**Computed minimum direct gap and mean nearest-neighbour distance of films with (100) faces**

The table lists the minimum direct gap and mean nearest-neighbour distance of 8 films with (100) faces, calculated with r2SCAN+D3(BJ)-ATM in the unnamed code.

```
crystal          crystal structure    film  minimum direct gap (eV)  mean nearest-neighbour distance (Å)
Al2O3(100)                    C2/m  17.4 Å                     5.51                                1.781
Li2MgZrO4(100)               I-4m2   8.4 Å                     4.35                                2.041
SrHfO3(100)                   Pnma   5.8 Å                     3.75                                2.074
GaCuS2(100)                 Pmn2_1   7.5 Å                     1.58                                2.223
AlGa2As3(100)                 Imm2   4.0 Å                     2.19                                2.384
Mg2ZnCd2S5(100)               Imm2   6.0 Å                     2.51                                2.390
AgSbS(100)                    Pnma   6.2 Å                     1.14                                2.438
SrCl2(100)                    Pnnm   9.9 Å                     5.78                                2.841
```

Within this set of crystals, the minimum direct gap showed no clear dependence on the mean nearest-neighbour distance. The largest mean nearest-neighbour distance in the table was found for SrCl2(100), at 2.841 Å, and the smallest for Al2O3(100), at 1.781 Å.